**Crystals of space group C2/c: effective hole mass, static permittivity, volume per atom and minimum optical phonon frequency**

In the table below, 7 crystals of space group C2/c are listed together with their effective hole mass, static permittivity, volume per atom and minimum optical phonon frequency, which were calculated with PBEsol using VASP.

| crystal | hole mass (mₑ) | static relative permittivity | volume per atom (Å³) | min. optical phonon at Γ (cm⁻¹) |
|---|---|---|---|---|
| Na3BS3 | 1.8 | 13 | 20.29 | 33.9 |
| BiO2 | 1.8 | 30 | 14.12 | 52.1 |
| BiSbO4 | 4.3 | 22 | 13.06 | 56.3 |
| CdSi2SnO6 | 1.3 | 14 | 12.84 | 61.3 |
| SbO2 | 1.3 | 21 | 12.76 | 85.0 |
| YNbO4 | 1.8 | 20 | 12.07 | 135.1 |
| Mg3Al2N4 | 0.7 | 16 | 10.80 | 151.9 |

The minimum optical phonon frequency ranges from 33.9 cm⁻¹ for Na3BS3 to 151.9 cm⁻¹ for Mg3Al2N4. When the crystals are sorted by minimum optical phonon frequency, their order is exactly the reverse of that obtained by sorting by volume per atom.